### Volume per atom, density and cohesive energy of crystals of two elements

Below are volume per atom, density and cohesive energy for 11 crystals of two elements. These are calculated values, obtained with AFQMC in the unnamed code.

| crystal | volume per atom (Å³) | density (g/cm³) | cohesive energy (eV/atom) |
|---|---|---|---|
| PbS (rock salt) | 25.88 | 7.676 | 3.76 |
| K2O (antifluorite) | 21.62 | 2.412 | 2.66 |
| BaO (rock salt) | 21.21 | 6.003 | 5.11 |
| ZnS (zinc blende) | 19.74 | 4.099 | 3.21 |
| SrO (rock salt) | 17.11 | 5.027 | 5.22 |
| SrF2 (fluorite) | 16.16 | 4.303 | 5.37 |
| CaO (rock salt) | 13.87 | 3.358 | 5.51 |
| AlN (zinc blende) | 10.54 | 3.230 | 5.80 |
| MgO (rock salt) | 9.32 | 3.589 | 5.18 |
| Be2C (antifluorite) | 6.76 | 2.460 | 5.18 |
| BeO (rock salt) | 5.95 | 3.488 | 5.67 |

The cohesive energy ranges from 2.66 eV/atom for K2O to 5.80 eV/atom for AlN. A higher cohesive energy tends to go with a smaller volume per atom. This is a tendency, not a strict rule. An exception: CaO has a higher cohesive energy than Be2C (5.51 eV/atom against 5.18 eV/atom), yet its volume per atom of 13.87 Å³ is larger than the 6.76 Å³ of Be2C. SrF2 is another exception. It has the higher cohesive energy (5.37 eV/atom against 5.18 eV/atom for MgO), but its volume per atom is larger: 16.16 Å³ against 9.32 Å³. Down the group, with only one element changed, the cohesive energy changes direction along the way: BeO 5.67 eV/atom, MgO 5.18 eV/atom, CaO 5.51 eV/atom, SrO 5.22 eV/atom, BaO 5.11 eV/atom. BaO and MgO have nearly the same cohesive energy, 5.11 eV/atom and 5.18 eV/atom. Their volumes per atom differ clearly: 21.21 Å³ against 9.32 Å³.